# Calculated minimum direct gaps of crystals that contain oxygen

This table gives calculated minimum direct gaps for 18 crystals that contain oxygen. The method is WC, and the calculations were done in SIESTA 5.4.2. The crystal structures were relaxed beforehand with r2SCAN. Unlike the other columns, the mean atomic mass needs no calculation. The formula fixes it.

```
crystal,minimum direct gap (eV),mean atomic mass (u)
CdTiO3 (I4/mcm),1.767,41.7
ZrTiPb2O6 (Fm-3m),2.431,64.9
Li2TaNbO6 (Fm-3m),1.831,38.4
K2CaC2O6 (R-3m),4.386,21.7
Cr2O3 (R-3c),1.607,30.4
Ba2ScTaO6 (P4/mmm),1.181,59.7
Ba2HfTiO6 (Fm-3m),2.365,59.7
AlAsO4 (I-4),4.520,27.7
Ti2AlCuO6 (R3),1.115,28.2
CaTi2PbO6 (I-42m),1.894,43.9
ZrSnPb2O6 (Fm-3m),2.440,72.0
Zr2HfGeO8 (Amm2),2.546,46.8
CaHf2PbO6 (I-42m),3.330,70.0
KYTi2O6 (P4/mmm),2.026,32.0
WSnO5 (Cm),2.034,54.6
K3TaO8 (I-42m),3.317,35.5
BaCaZr2O6 (P4/mmm),3.444,45.6
LaScO3 (R-3c),4.007,46.4
```

Knowing the mean atomic mass of a crystal here says little about its minimum direct gap. The minimum direct gap ranges from 1.115 eV for Ti2AlCuO6 to 4.520 eV for AlAsO4.